For 14 point defects in crystals that contain lead, we calculated the defect formation energy, maximum shift of a host atom and outward shift of the neighbours with SevenNet-0, using SevenNet. The results are given below.

\begin{tabular}{lrrrrr}
\hline
crystal & crystal structure & defect & defect formation energy (eV) & max. shift of a host atom (Å) & mean outward shift of neighbours (Å) \\
\hline
PbTiO3 & P4mm & O vacancy (1-fold site), cell of 29 atoms & 4.85 & 0.79 & 0.794 \\
Hf4Ni4Si3Pb & P-43m & Pb-on-Ni antisite, cell of 24 atoms & 4.03 & 0.56 & 0.306 \\
BaNb2PbO6 & Fm-3m & Pb-on-Nb antisite, cell of 30 atoms & 3.18 & 0.81 & 0.238 \\
Al2SnPbO6 & R3 & Al vacancy (site 2 of 2), cell of 39 atoms & 6.72 & 0.56 & 0.234 \\
SiPbO3 & cubic perovskite & O vacancy, cell of 39 atoms & 4.09 & 0.20 & 0.203 \\
BaPbSeS & R3m & Se vacancy, cell of 27 atoms & 1.85 & 0.25 & 0.190 \\
Sn2Pb3Te4Se & R3m & Pb vacancy (site 2 of 3), cell of 29 atoms & 0.81 & 0.16 & 0.105 \\
SnPb2S3 & P-3m1 & Sn-on-S antisite (next to 6 Pb), cell of 24 atoms & 1.95 & 0.10 & 0.053 \\
PbTe & rock salt & Pb vacancy, cell of 31 atoms & 0.10 & 0.05 & 0.042 \\
TiNbPb2O6 & P4/mmm & O vacancy (next to 2 Nb), cell of 29 atoms & 4.82 & 0.32 & -0.035 \\
Ag5Pb2O6 & P-31m & O vacancy, cell of 25 atoms & 1.62 & 0.44 & -0.057 \\
SnPb5Te4S2 & Pm & S-on-Te antisite (site 1 of 4), cell of 24 atoms & -0.12 & 0.19 & -0.114 \\
Ge7Pb & P3m1 & Pb vacancy, cell of 31 atoms & 0.61 & 0.83 & -0.601 \\
SiGePbC & R3m & Si vacancy, cell of 27 atoms & -0.07 & 2.36 & -2.361 \\
\hline
\end{tabular}

The largest outward shift of the neighbours in the set belongs to the O vacancy in PbTiO3, at 0.794 Å, while the Si vacancy in SiGePbC has the smallest outward shift of the neighbours, at -2.361 Å. The defect formation energy mostly increases together with the outward shift of the neighbours. The Se vacancy in BaPbSeS departs from this trend. Its outward shift of the neighbours is larger than that of the O vacancy in TiNbPb2O6 (0.190 Å against -0.035 Å), yet its defect formation energy is lower (1.85 eV against 4.82 eV). Separating the 3 crystals that contain silicon from the rest gives a mean outward shift of the neighbours of -0.617 Å for this group and 0.077 Å for the remainder. The Pb-on-Nb antisite in BaNb2PbO6 and the Al vacancy in Al2SnPbO6 have nearly the same outward shift of the neighbours (0.238 Å and 0.234 Å) but clearly different values of the defect formation energy (3.18 eV and 6.72 eV). All defects are treated as neutral, with energies given for atoms exchanged with the pure elements.